We calculated the density of states near the Fermi level and maximum shift of a host atom of 19 point defects in crystals that contain nickel with PBE, using VASP 6.6.1, and collected the results in the table below.

| crystal | crystal structure | defect | DOS within 0.4 eV of the Fermi level (states/eV per atom) | max. shift of a host atom (Å) |
|---|---|---|---|---|
| Co3NiSi8 | Pmmm | Si vacancy (next to 3 Co, 1 Ni and 6 Si), cell of 23 atoms | 0.3 | 0.135 |
| Al2NiRu | P4/mmm | Ru vacancy, cell of 31 atoms | 0.4 | 0.048 |
| TiTaNi4 | F-43m | Ni-on-Ta antisite, cell of 24 atoms | 1.1 | 0.304 |
| Ni3Pt | Cu3Au type | C interstitial, cell of 33 atoms | 1.5 | 0.055 |
| Al3Ni2 | P-3m1 | Al vacancy (6-fold site), cell of 29 atoms | 0.4 | 0.058 |
| Ni3S4 | Fd-3m | S interstitial, cell of 29 atoms | 0.6 | 0.901 |
| CoNi3Si8 | Cmmm | Si-on-Ni antisite (site 1 of 2), cell of 24 atoms | 0.3 | 0.087 |
| Ni3RuSi8 | Pm-3m | Ni vacancy, cell of 23 atoms | 0.3 | 0.339 |
| NiSi2 | fluorite | Ni vacancy, cell of 23 atoms | 0.3 | 0.157 |
| LaNi2P2 | I4/mmm | Ni vacancy, cell of 24 atoms | 0.5 | 0.073 |
| ZrNi2 | cubic Laves | Zr vacancy, cell of 23 atoms | 0.9 | 0.549 |
| Al3NiAg2 | P4/mmm | Ag-on-Ni antisite, cell of 24 atoms | 0.3 | 0.114 |
| NiS | NiAs type | S-on-Ni antisite, cell of 36 atoms | 0.7 | 0.093 |
| CoNiSi4 | R-3m | Ni vacancy, cell of 23 atoms | 0.3 | 0.090 |
| Ti2TaAl11Ni2 | P4mm | Al vacancy (site 7 of 7), cell of 31 atoms | 0.4 | 0.149 |
| FeNi3 | I4/mmm | Ni vacancy (site 1 of 2), cell of 31 atoms | 1.0 | 0.055 |
| Al4NiRhRu2 | R-3m | Rh-on-Ru antisite, cell of 32 atoms | 0.2 | 0.027 |
| Ni2SbAs | P-6m2 | As vacancy, cell of 31 atoms | 0.6 | 0.238 |
| NiPtIr2Si4 | Pm | Si vacancy (site 3 of 4), cell of 31 atoms | 0.3 | 0.133 |

The density of states near the Fermi level and the maximum shift of a host atom did not follow each other in any evident way. The extremes of the maximum shift of a host atom were 0.901 Å for the S interstitial in Ni3S4 and 0.027 Å for the Rh-on-Ru antisite in Al4NiRhRu2.